### The distance to the site's neighbours, density of states near the Fermi level and change in volume per atom of point defects in crystals that contain palladium

For 8 point defects in crystals that contain palladium we list here the distance to the site's neighbours, density of states near the Fermi level and change in volume per atom, which were obtained from calculations with r2SCAN, carried out in the unnamed plane-wave code.

```json
[
  {"crystal": "MnFeNi3Pd3", "crystal structure": "Pmmm", "defect": "16.7% Li", "mean distance to neighbours (Å)": 2.6677, "DOS within 0.4 eV of the Fermi level (states/eV per atom)": 0.48, "change in volume (%)": -1.258},
  {"crystal": "PdTe2", "crystal structure": "CdI2 type", "defect": "Ni-doped, cell of 27 atoms", "mean distance to neighbours (Å)": 2.6083, "DOS within 0.4 eV of the Fermi level (states/eV per atom)": 0.45, "change in volume (%)": -0.695},
  {"crystal": "PdSe2", "crystal structure": "Pa-3", "defect": "Cu-doped, cell of 24 atoms", "mean distance to neighbours (Å)": 2.6095, "DOS within 0.4 eV of the Fermi level (states/eV per atom)": 0.54, "change in volume (%)": -0.555},
  {"crystal": "NiPdSi2", "crystal structure": "Pmn2_1", "defect": "Zn-doped, cell of 32 atoms", "mean distance to neighbours (Å)": 2.5610, "DOS within 0.4 eV of the Fermi level (states/eV per atom)": 0.26, "change in volume (%)": 0.112},
  {"crystal": "Pd2Si", "crystal structure": "P-62m", "defect": "Ga-doped, cell of 27 atoms", "mean distance to neighbours (Å)": 2.6441, "DOS within 0.4 eV of the Fermi level (states/eV per atom)": 0.24, "change in volume (%)": 0.591},
  {"crystal": "Cu3Pd", "crystal structure": "Cu3Au type", "defect": "3.7% Au", "mean distance to neighbours (Å)": 2.6685, "DOS within 0.4 eV of the Fermi level (states/eV per atom)": 0.34, "change in volume (%)": 1.527},
  {"crystal": "PdPtSi2", "crystal structure": "P2_1/m", "defect": "25% Ge, −3% biaxial strain in the (010) plane", "mean distance to neighbours (Å)": 2.6341, "DOS within 0.4 eV of the Fermi level (states/eV per atom)": 0.22, "change in volume (%)": 1.629},
  {"crystal": "Pd2PtIrSi4", "crystal structure": "Pm", "defect": "12.5% Cd", "mean distance to neighbours (Å)": 2.7616, "DOS within 0.4 eV of the Fermi level (states/eV per atom)": 0.23, "change in volume (%)": 1.819}
]
```

The largest change in volume per atom in the table belongs to Pd2PtIrSi4 with 12.5% Cd and the smallest to MnFeNi3Pd3 with 16.7% Li, the two values being 1.819 % and -1.258 %. Comparing the change in volume per atom with the density of states near the Fermi level, one finds that a larger change in volume per atom goes with a lower density of states near the Fermi level in most of the table. A departure from this tendency is seen for Cu-doped PdSe2 and MnFeNi3Pd3 with 16.7% Li. Of the two, Cu-doped PdSe2 has the larger change in volume per atom, -0.555 % compared with -1.258 %, whereas its density of states near the Fermi level, 0.54 states/eV per atom, is higher than the 0.48 states/eV per atom of MnFeNi3Pd3 with 16.7% Li. Averaged over the 4 crystals that contain silicon, the change in volume per atom comes to 1.038 %, compared with -0.245 % for the remainder.